# Calculated basal-plane Drude plasma energy, volume per atom and electron–phonon coupling constant for crystals of space group P4/mmm that contain tungsten

We start from 8 crystals of space group P4/mmm that contain tungsten. For each of them the table gives the basal-plane Drude plasma energy, volume per atom and electron–phonon coupling constant, calculated at the PBEsol level with the unnamed plane-wave code.

```
crystal    basal-plane Drude plasma energy (eV)  volume per atom (Å³)  electron–phonon coupling λ
WMoSi2Ge2                                  2.38                  14.1                       0.113
NbWSi4                                     4.29                  13.9                       0.190
NbWGe4                                     4.41                  15.4                       0.225
TaWGe4                                     4.57                  15.4                       0.231
CoW                                        6.88                  12.7                       0.266
TiTaW2                                     7.94                  16.1                       0.722
Ta3W                                       8.31                  17.0                       0.651
Ru2WMo                                     9.14                  14.4                       0.917
```

In most cases, the crystal with the higher basal-plane Drude plasma energy also has the larger electron–phonon coupling constant. Compare Ta3W with TiTaW2. Although Ta3W has the higher basal-plane Drude plasma energy of the two (8.31 eV against 7.94 eV), its electron–phonon coupling constant of 0.651 is smaller than the 0.722 of TiTaW2. If we take only the 3 crystals that contain germanium, we find a mean electron–phonon coupling constant of 0.190, compared with 0.549 for all others. No crystal in the table exceeds Ru2WMo in electron–phonon coupling constant (0.917), and none falls below WMoSi2Ge2 (0.113).